### Point defects in crystals that contain indium compared by change in volume per atom and distance to the site's neighbours

None of the values in this table are measured. The change in volume per atom and distance to the site's neighbours of these 7 point defects in crystals that contain indium come from MACE-MPA-0 calculations carried out in MACE 0.3.16.

| crystal | crystal structure | defect | change in volume (%) | mean distance to neighbours (Å) |
|---|---|---|---|---|
| GaInO3 | P6_3/mmc | 16.7% Pb | 1.70 | 2.2950 |
| InPd5P | P4/mmm | Se-doped, cell of 28 atoms | 1.63 | 2.5326 |
| AlGa2InSb4 | Pm | Hg-doped, cell of 32 atoms | -0.08 | 2.8032 |
| ScZnInO4 | R3m | 25% Li | -0.08 | 2.1048 |
| Ga4InSb5 | Cm | 25% Zn | -0.52 | 2.6661 |
| Ga2InN3 | P3m1 | Mg-doped, cell of 24 atoms | -1.59 | 2.0602 |
| InSb | wurtzite | O-doped, cell of 36 atoms | -3.56 | 2.3356 |

Of all the crystals listed, Hg-doped AlGa2InSb4 has the largest distance to the site's neighbours (2.8032 Å) and Mg-doped Ga2InN3 the smallest (2.0602 Å). If you look for a link between distance to the site's neighbours and change in volume per atom in these data, you will not find a clear one.